Using GPAW, PBEsol calculations were carried out for 6 crystals of space group P-3m1. The table holds their calculated bulk modulus, formation energy and minimum optical phonon frequency.

```
crystal,bulk modulus (GPa),formation energy (eV/atom),min. optical phonon at Γ (cm⁻¹)
Li2CuBr3,38,-1.1714,40.39
Mg3Bi2,39,-0.2425,52.58
ZnPb2Te2S,56,-0.3367,35.99
CaAg2S2,71,-0.8992,78.43
NbAl5,97,-0.0280,25.09
Mg2GeO4,115,-2.3294,119.75
```

The highest formation energy in the table belonged to NbAl5 (−0.0280 eV/atom), the lowest to Mg2GeO4 (−2.3294 eV/atom). Crystals with a higher minimum optical phonon frequency mostly had a lower formation energy. Mg3Bi2 and Li2CuBr3 went against this tendency. Mg3Bi2 had the higher minimum optical phonon frequency (52.58 cm⁻¹ against 40.39 cm⁻¹), yet its formation energy (−0.2425 eV/atom) was higher than that of Li2CuBr3 (−1.1714 eV/atom).